### Crystals that contain sulfur: volume per atom and formation energy

We calculated the volume per atom and formation energy of 17 crystals that contain sulfur. The method was MACE-MPA-0, and the program was MACE. The mean atomic mass comes from the formula alone, not from the calculations.

```
crystal,structure,volume per atom (Å³),mean atomic mass (u),formation energy (eV/atom)
ZrTiS4,P-4m2,19.2,44.6,-1.1195
SnPb5S6,C2/m,26.9,112.3,-0.5179
La2MoSbS2,P-4m2,24.9,93.3,-1.1545
CoNiSiS4,Cm,16.3,39.1,-0.4085
CuAg3SO,R3m,20.9,72.5,-0.1982
Sc2AlGaS5O,Cm,18.7,36.3,-1.5524
Zn3SeS2,Cm,21.4,56.5,-0.7711
InAgS2,R-3m,20.5,71.7,-0.3616
Mg8Cd2TeSeS8,Pm,25.3,44.1,-1.1726
Zn4HgS5,I-4m2,21.5,62.2,-0.6695
TaAgS3,R3c,20.3,77.0,-0.5204
CdHgS2,R3m,26.7,94.3,-0.3904
Zn2Cd2Se3S,Pm,25.9,78.1,-0.6747
ZnCd7S8,Cm,25.5,69.3,-0.6602
VS2,rutile,17.2,38.4,-0.7346
La2S2O,P2_1/c,22.7,71.6,-2.7503
Ga2CS,R3m,15.9,45.9,-0.0095
```

In most cases, a crystal with a higher mean atomic mass also has a larger volume per atom. This is a tendency, not a law. Compare TaAgS3 and Mg8Cd2TeSeS8: mean atomic mass 77.0 u and 44.1 u, volume per atom 20.3 Å³ and 25.3 Å³. Here the crystal with the higher mean atomic mass has the smaller volume per atom, against the trend. A calculated result does not mean the crystal can be made. Some of the crystals here are known only on paper.